Each of the 9 crystals that contain rhodium below was calculated with MACE-MPA-0 in MACE, and the table gives the resulting bulk modulus and density.

| crystal | structure | bulk modulus (GPa) | density (g/cm³) |
|---|---|---|---|
| Co2PtRh | R-3m | 227.7 | 12.9 |
| Ni2Rh7 | P-31m | 260.9 | 11.3 |
| Hf3Rh3Si2Ge | P-6 | 189.5 | 11.1 |
| TaAlCoRh | P4mm | 218.8 | 11.0 |
| TiRh3 | Cu3Au type | 223.3 | 10.3 |
| Co4AgRh | P-6 | 153.1 | 9.6 |
| Fe2CoRh | Cmcm | 207.3 | 8.9 |
| AlNiCuRh | Pmm2 | 162.7 | 8.3 |
| Sr4NbRhO8 | C2/m | 117.4 | 5.4 |

- The bulk modulus and the density tend to go together. A higher bulk modulus usually comes with a higher density.
- This does not hold for TiRh3 against Hf3Rh3Si2Ge. With 223.3 GPa its bulk modulus is higher than the 189.5 GPa of Hf3Rh3Si2Ge, but its density is lower: 10.3 g/cm³ compared with 11.1 g/cm³.
- Of the crystals in the table, Co2PtRh has the highest density, 12.9 g/cm³, and Sr4NbRhO8 the lowest, 5.4 g/cm³.